Below are formation energy, band gap and volume per atom for 10 crystals that contain cadmium. These are calculated values, obtained with r2SCAN+D3(BJ) in GPAW 26.7.0. Unlike the other columns, the mean atomic mass follows directly from the formula. Not all of these crystals are known to be makeable. The calculations do not settle this, and some exist only on paper.

| crystal | formation energy (eV/atom) | mean atomic mass (u) | band gap (eV) | volume per atom (Å³) |
|---|---|---|---|---|
| RbKCd2F6 (Fm-3m) | -2.6995 | 46.3 | 3.8 | 16.881 |
| Cs2CdCl2F2 (P4/mmm) | -2.3628 | 69.6 | 4.1 | 28.349 |
| CdSnO2 (P4mm) | -1.1250 | 65.8 | 0.6 | 16.559 |
| Zn2CdS3 (P3m1) | -0.9465 | 56.6 | 2.0 | 20.968 |
| CdS (rock salt) | -0.8000 | 72.2 | 0.7 | 19.899 |
| ZnBe2CdTeSe3 (Pmm2) | -0.6918 | 70.0 | 1.6 | 22.092 |
| CdTe (zinc blende) | -0.5230 | 120.0 | 1.2 | 34.320 |
| Cd2AsCl (R3m) | -0.4785 | 83.8 | 0.0 | 28.773 |
| CdSnTeSe (P-6m2) | -0.1616 | 109.4 | 0.0 | 35.922 |
| LiCdN (half-Heusler) | -0.0767 | 44.5 | 0.0 | 12.387 |

Crystals with a higher mean atomic mass mostly have a larger volume per atom as well. CdS and Cs2CdCl2F2 go against this tendency. CdS has the higher mean atomic mass of the two (72.2 u against 69.6 u). Yet its volume per atom is smaller: 19.899 Å³ against 28.349 Å³. Of the crystals listed, 3 contain tellurium. Their mean volume per atom is 30.778 Å³, against 20.545 Å³ for the others.